**Results for crystals of space group P-3m1: elastic constant C12, elastic constant C33 and Poisson's ratio**

Using UPET 0.3.1 at the PET-MAD-S 1.6 level, I obtained the elastic constant C12, elastic constant C33 and Poisson's ratio of 7 crystals of space group P-3m1, as listed below. I did not calculate the mean atomic mass. It is fixed by the chemical formula alone.

```
crystal    C12 (GPa)  C33 (GPa)  mean atomic mass (u)  Poisson's ratio
SrAl2Ga2        31.3       47.4                    56           0.3152
SrHfBr2         32.3       54.8                   106           0.1848
SiGe5           41.6      132.1                    65           0.2526
Ag2AuSb         80.9      118.5                   134           0.4476
GaInAg2O4       89.5      356.4                    58           0.3858
CuAuGe2         92.1      214.8                   101           0.3617
HfW2MoN4       201.2      635.6                    87           0.2484
```

The elastic constant C33 is highest for HfW2MoN4, with 635.6 GPa, and lowest for SrAl2Ga2, with 47.4 GPa. In most cases, the crystal with the higher elastic constant C33 also has the higher elastic constant C12. The tendency does not hold for SiGe5 and Ag2AuSb: although the elastic constant C33 of SiGe5 (132.1 GPa) is higher than that of Ag2AuSb (118.5 GPa), the elastic constant C12 of SiGe5 (41.6 GPa) is lower than that of Ag2AuSb (80.9 GPa).